The table lists the mean nearest-neighbour distance, work function and surface energy of 6 films with (010) faces, calculated with PBEsol in VASP.

| crystal | crystal structure | film | mean nearest-neighbour distance (Å) | work function (eV) | surface energy (J/m²) |
|---|---|---|---|---|---|
| In4AuPdSb4(010) | C222 | 17.7 Å | 2.7916 | 4.2 | 0.4 |
| Al3Cu(010) | R-3m | 5.6 Å | 2.5560 | 4.3 | 1.2 |
| Cu2Pt(010) | P2_1/m | 4.0 Å | 2.5095 | 4.9 | 2.1 |
| Al4Cu(010) | Immm | 7.7 Å | 2.6520 | 4.5 | 1.2 |
| FeCo(010) | Cmmm | 16.0 Å | 2.3942 | 5.0 | 2.6 |
| TaWSi2Ge2(010) | Amm2 | 4.6 Å | 2.5740 | 4.5 | 2.0 |

The work function is largest for FeCo(010) (5.0 eV) and smallest for In4AuPdSb4(010) (4.2 eV). Where the surface energy is higher, the work function is mostly larger too.